**Calculated band gaps for crystals of space group Pm that contain nitrogen**

We calculated the band gaps of 20 crystals of space group Pm that contain nitrogen with LDA, using SIESTA 5.4.2. The results are shown in the table below. Before these calculations, the crystal structures had been relaxed with PBE. We should keep in mind that the mean atomic mass is not a calculated result. It is simply read off from the formula.

| crystal | mean atomic mass (u) | band gap (eV) |
|---|---|---|
| ScAlB2N4 | 18.7 | 1.769 |
| V3B3N8 | 21.2 | 0.269 |
| AlGaB2N4 | 21.8 | 3.843 |
| YAlB2N4 | 24.2 | 0.933 |
| B3As3N8 | 26.4 | 0.857 |
| AlInB2N4 | 27.4 | 0.769 |
| ScAl2GaN4 | 28.1 | 3.148 |
| ZrSi2N4 | 29.1 | 2.007 |
| Si3Ge3N8 | 29.6 | 3.236 |
| AlGaInBN4 | 34.8 | 1.540 |
| AlGaPN | 35.4 | 0.000 |
| Al2GaInPN3 | 38.9 | 0.000 |
| Al2GaInP2N2 | 41.1 | 0.000 |
| V3In3N8 | 43.5 | 1.236 |
| AlIn2AsN4 | 48.4 | 0.262 |
| Ta3B3N8 | 49.1 | 0.761 |
| Nb4CN3 | 53.2 | 0.000 |
| TaNbV2N4 | 54.0 | 0.000 |
| Hf2Ti2CN | 79.8 | 0.000 |
| Ta2WCN2 | 97.6 | 0.000 |

If we pick out the 3 crystals that contain phosphorus, their mean band gap comes to 0.000 eV. The others have a mean band gap of 1.214 eV. There is a tendency in the table: where the band gap is larger, the mean atomic mass is usually lower. It is a tendency, not a strict law, so some crystals may not follow it. Si3Ge3N8 does not follow this pattern. Its band gap of 3.236 eV is larger than the 0.269 eV of V3B3N8, yet its mean atomic mass, 29.6 u, is higher than that of V3B3N8 (21.2 u).

With LDA, calculated band gaps are usually somewhat smaller than measured ones.